Comparing electron affinity and band gap across films with (11-20) faces

Here we look at 18 films with (11-20) faces. For each one the table gives electron affinity and band gap, calculated with PBE using GPAW.

```
crystal             crystal structure    film  electron affinity (eV)  band gap (eV)
CdSnS3(11-20)                     R-3   6.6 Å                     4.8            1.5
InCuSe2(11-20)                    R3m   6.2 Å                     4.6            0.4
Ga2PN(11-20)                      R3m   5.3 Å                     4.5            0.6
SiC(11-20)                      P-6m2   9.3 Å                     4.3            0.7
ZnSiN2(11-20)                     R3m   9.2 Å                     4.3            1.2
GeTe(11-20)                       R3m   8.4 Å                     4.1            0.7
AlGa3SbAs3(11-20)                P3m1   8.3 Å                     3.9            1.2
MgCd3Te2Se2(11-20)               P3m1   6.8 Å                     3.8            1.8
Ga2InSbAs2(11-20)                P3m1   4.3 Å                     3.8            1.3
GaP(11-20)                   wurtzite   7.8 Å                     3.7            1.8
In3As2P(11-20)                   P3m1   4.3 Å                     3.6            1.6
YAgF4(11-20)                     R-3m   7.9 Å                     3.5            2.7
NaAgBrCl(11-20)                   R3m   4.1 Å                     3.5            3.1
CaZrCu2Sn2(11-20)                 R3m   4.5 Å                     3.4            0.3
La2WO6(11-20)                     R-3   9.6 Å                     2.8            3.0
SrSnSe2(11-20)                   R-3m   4.4 Å                     2.4            2.1
CaIF(11-20)                  P6_3/mmc   5.5 Å                     2.0            3.9
KCaCO3F(11-20)                  P-6m2  10.3 Å                     1.7            4.0
```

- The largest electron affinity in this set belongs to CdSnS3(11-20), and the smallest electron affinity belongs to KCaCO3F(11-20). Their values are 4.8 eV and 1.7 eV.
- The electron affinity and the band gap tend to move in opposite directions. A crystal with a larger electron affinity usually has a smaller band gap.
- Not every pair fits. Compare CdSnS3(11-20) (electron affinity 4.8 eV, band gap 1.5 eV) with CaZrCu2Sn2(11-20) (electron affinity 3.4 eV, band gap 0.3 eV). The electron affinity is larger for CdSnS3(11-20), and yet the band gap is larger.
- Of the crystals in the table, 3 contain calcium. These have a mean electron affinity of 2.4 eV. The other crystals have a mean of 3.8 eV.